**The mean nearest-neighbour distance and Poisson's ratio of crystals that contain tungsten**

Calculations with PET-MAD-S 1.6 in UPET gave the mean nearest-neighbour distance and Poisson's ratio of 14 crystals that contain tungsten. The table below shows the results.

| crystal | structure | mean nearest-neighbour distance (Å) | Poisson's ratio |
|---|---|---|---|
| Zr4W3N7 | C2/m | 2.1590 | 0.38 |
| W3PN2 | R32 | 2.1942 | 0.35 |
| AlAgW2O8 | C2/c | 1.8720 | 0.32 |
| WS2 | Fd-3m | 2.4244 | 0.32 |
| SrW2O6 | C2/m | 1.9698 | 0.31 |
| Ta2WMo3 | Amm2 | 2.7259 | 0.30 |
| WMo3N4 | C2/m | 2.1568 | 0.27 |
| Ti3W2Si3 | P6_3/mcm | 2.5403 | 0.26 |
| ZrWMo4N6 | P3m1 | 2.1739 | 0.26 |
| WMoO6 | P2_1 | 1.7663 | 0.25 |
| TiWCN | P3m1 | 2.1538 | 0.20 |
| WMoSiGe3 | Amm2 | 2.6414 | 0.18 |
| ThLaW2B8 | Amm2 | 2.0469 | 0.16 |
| TaWSi4 | C2/m | 2.6254 | 0.16 |

These crystals show no clear trend in the mean nearest-neighbour distance with the Poisson's ratio. The 3 crystals that contain silicon have a mean Poisson's ratio of 0.20. The others have a mean of 0.28.